## Calculated surface energy, mean nearest-neighbour distance and work function of films that contain phosphorus

This table holds calculated values for 10 films that contain phosphorus. It gives their surface energy, mean nearest-neighbour distance and work function. PBE in GPAW 26.7.0 was used.

| crystal | crystal structure | film | surface energy (J/m²) | mean nearest-neighbour distance (Å) | work function (eV) |
|---|---|---|---|---|---|
| CsMn2P2(101) | I4/mmm | 7.4 Å | 0.745 | 2.51 | 3.616 |
| B2PN(11-20) | R3m | 4.4 Å | 0.867 | 1.62 | 5.425 |
| WP2(010) | Cmc2_1 | 5.6 Å | 1.353 | 2.32 | 5.013 |
| NbAsP(100) | C2/m | 8.0 Å | 1.425 | 2.57 | 4.544 |
| MnP(001) | Pnma | 5.9 Å | 1.947 | 2.28 | 5.037 |
| NbP(110) | I4_1md | 4.7 Å | 1.993 | 2.50 | 4.670 |
| Mo2AsP(010) | Pmc2_1 | 12.8 Å | 2.171 | 2.44 | 3.496 |
| MoP(11-20) | WC type | 6.5 Å | 2.305 | 2.41 | 4.551 |
| Nb2AsP(010) | Imm2 | 5.1 Å | 2.486 | 2.52 | 4.396 |
| TaNbP2(100) | Imm2 | 6.7 Å | 2.626 | 2.47 | 4.669 |

The work function ranges from 3.496 eV for Mo2AsP(010) to 5.425 eV for B2PN(11-20). The work function and the mean nearest-neighbour distance tend to move in opposite directions. A larger work function mostly goes with a smaller mean nearest-neighbour distance. NbAsP(100) is an exception. Its work function is larger than that of Mo2AsP(010) (4.544 eV against 3.496 eV). But its mean nearest-neighbour distance is larger: 2.57 Å against 2.44 Å. Split the table into the 3 crystals that contain arsenic and the rest. The mean work function is 4.145 eV for the first group and 4.712 eV for the second.